## Minimum direct gap, effective hole mass and effective electron mass across crystals that contain sulfur

What follows are the calculated minimum direct gap, effective hole mass and effective electron mass of 9 crystals that contain sulfur. The method was TPSS, and the program was Quantum ESPRESSO. The atomic positions and cells come from an earlier relaxation with PBEsol. The calculations did not produce the mean atomic mass. It follows from the formula of each crystal.

```
crystal           mean atomic mass (u)  minimum direct gap (eV)  hole mass (mₑ)  electron mass (mₑ)
Zn2CdHgS4 (Cm)                   71.50                      1.1           0.319               0.129
CdS (wurtzite)                   72.23                      1.4           0.393               0.144
ZnS (wurtzite)                   48.72                      2.5           0.480               0.188
Zn6CdHgS8 (P3m1)                 60.11                      1.0           0.513               0.194
MgZn6HgS8 (P3m1)                 54.60                      1.3           0.555               0.218
MgS (wurtzite)                   28.18                      3.7           0.715               0.268
MgS (rock salt)                  28.18                      4.2           0.510               0.358
BeS (wurtzite)                   20.54                      5.4           0.596               0.408
KLaS2 (R-3m)                     60.53                      3.0           0.780               0.662
```

The effective hole mass spans a range from 0.319 mₑ for Zn2CdHgS4 to 0.780 mₑ for KLaS2. There is a clear tendency here. The effective electron mass is usually larger when the effective hole mass is larger. The tendency does not hold for MgZn6HgS8 and MgS (rock salt). Of the two, MgZn6HgS8 has the larger effective hole mass, at 0.555 mₑ compared with 0.510 mₑ. But its effective electron mass of 0.218 mₑ is smaller than the 0.358 mₑ of MgS (rock salt).

These results say nothing about whether each crystal can be made. Some of them are purely theoretical.